The following table gives calculated values of the band gap and volume per atom for 13 crystals that contain oxygen. All calculations were carried out with PBE in VASP 6.6.1.

| crystal | band gap (eV) | volume per atom (Å³) |
|---|---|---|
| LaLuY2O6 (P3m1) | 4.0 | 14.2 |
| MgHfTa2O8 (P2) | 3.9 | 11.8 |
| Ti2GeO6 (C222) | 3.7 | 19.2 |
| HfSiO4 (P2_1/c) | 3.1 | 10.2 |
| La3ScAl2O9 (P4/mmm) | 3.0 | 11.9 |
| HfPbO3 (Imma) | 2.3 | 14.1 |
| Y2TaNbO8 (P-4m2) | 1.9 | 15.0 |
| CsYSO (Pmm2) | 1.5 | 30.7 |
| HfSnSO3 (Cm) | 1.2 | 14.9 |
| Hf2AsBrO2 (P2_1) | 1.2 | 16.7 |
| Li4Se6CO (P31m) | 0.0 | 18.7 |
| CdCo2O3 (I-4m2) | 0.0 | 13.3 |
| MgCoO2 (R3m) | 0.0 | 11.9 |

The values of the volume per atom were scattered without a clear pattern when set against the band gap.